# Table of outward shift of the neighbours, maximum shift of a host atom and defect formation energy for point defects in crystals that contain tungsten

Below you find the outward shift of the neighbours, maximum shift of a host atom and defect formation energy for 17 point defects in crystals that contain tungsten. The numbers are calculated values. We used SevenNet-l3i5 in SevenNet.

\begin{tabular}{lrrrrr}
\hline
crystal & crystal structure & defect & mean outward shift of neighbours (Å) & max. shift of a host atom (Å) & defect formation energy (eV) \\
\hline
WSi2 & I4/mmm & W vacancy, cell of 26 atoms & 0.01 & 0.05 & 2.9 \\
TaWSe4 & – & W vacancy, sheet, cell of 35 atoms & 0.05 & 0.14 & 2.2 \\
TiWN & P31m & W-on-Ti antisite, cell of 27 atoms & 0.00 & 0.04 & 1.6 \\
Ta4Ru3W & I4/mmm & W vacancy, cell of 31 atoms & -0.05 & 0.19 & 1.4 \\
Ta2WMoN4 & P3m1 & Ta vacancy (site 2 of 2), cell of 31 atoms & 0.05 & 0.18 & 1.3 \\
ZrAlWC & P-6m2 & C vacancy, cell of 31 atoms & -0.01 & 0.05 & 1.3 \\
W2MoSi6 & C2/m & Si vacancy (next to 3 Mo, 5 Si and 2 W), cell of 26 atoms & -0.03 & 0.12 & 1.2 \\
W2Mo3N5 & P-6m2 & W-on-Mo antisite (site 1 of 2), cell of 40 atoms & -0.01 & 0.07 & 0.5 \\
WMoN2 & Imm2 & W-on-Mo antisite, cell of 32 atoms & -0.03 & 0.06 & 0.4 \\
WTe2 & – & W vacancy, sheet, cell of 35 atoms & 0.01 & 0.25 & 0.4 \\
Re2W & P-3m1 & W-on-Re antisite (next to 9 Re and 3 W), cell of 24 atoms & 0.01 & 0.03 & 0.2 \\
WMo3 & P4/mmm & W-on-Mo antisite (next to 4 Mo and 4 W), cell of 32 atoms & 0.01 & 0.01 & 0.1 \\
TaW2 & Fmmm & W-on-Ta antisite, −1.2\% biaxial strain in the (001) plane, cell of 36 atoms & -0.01 & 0.03 & 0.1 \\
TiCuW & P3m1 & Cu-on-W antisite, cell of 27 atoms & -0.02 & 0.18 & 0.1 \\
WSiGe & I4mm & Si-on-Ge antisite, cell of 27 atoms & -0.01 & 0.01 & -0.6 \\
WSiC2 & P3m1 & Si-on-W antisite (site 1 of 2), cell of 32 atoms & -0.21 & 0.24 & -0.8 \\
W2MoN3 & Amm2 & W vacancy (site 2 of 2), cell of 29 atoms & 0.03 & 0.19 & -1.1 \\
\hline
\end{tabular}

The outward shift of the neighbours and the maximum shift of a host atom do not follow each other in any clear way in this set.